Computed density and volume per atom for a set of crystals that contain nitrogen

The table below lists the density and volume per atom of 8 crystals that contain nitrogen, as calculated with PET-OMat-S in UPET 0.3.1. No calculation is needed for the mean atomic mass, since it follows from the formula alone.

| crystal | mean atomic mass (u) | density (g/cm³) | volume per atom (Å³) |
|---|---|---|---|
| TiCrN2 (P-3m1) | 32 | 5.767 | 9.21 |
| Al3In2N5 (R-3m) | 38 | 6.174 | 10.24 |
| Cr2N (P-31m) | 39 | 6.796 | 9.61 |
| TaNbAl2N4O2 (P1) | 42 | 4.175 | 16.54 |
| Li2Cd2PN (R3m) | 47 | 4.888 | 16.06 |
| AlGaIn2N4 (P222_1) | 48 | 5.918 | 13.41 |
| In5P3N2 (R3m) | 70 | 5.222 | 22.10 |
| HfW2N (Cmmm) | 140 | 15.774 | 14.74 |

As a broad tendency, the crystals with a larger volume per atom are also the ones with a higher mean atomic mass, though not in every case. The tendency does not hold for TaNbAl2N4O2 and AlGaIn2N4. Here the crystal with the larger volume per atom is TaNbAl2N4O2 (16.54 Å³ against 13.41 Å³), but the mean atomic mass of TaNbAl2N4O2 (42 u) is lower than that of AlGaIn2N4 (48 u). The largest volume per atom in this set belongs to In5P3N2 (22.10 Å³), and the smallest volume per atom belongs to TiCrN2 (9.21 Å³). Some of these crystals exist only on paper, and calculations like these cannot show whether all of them can be made.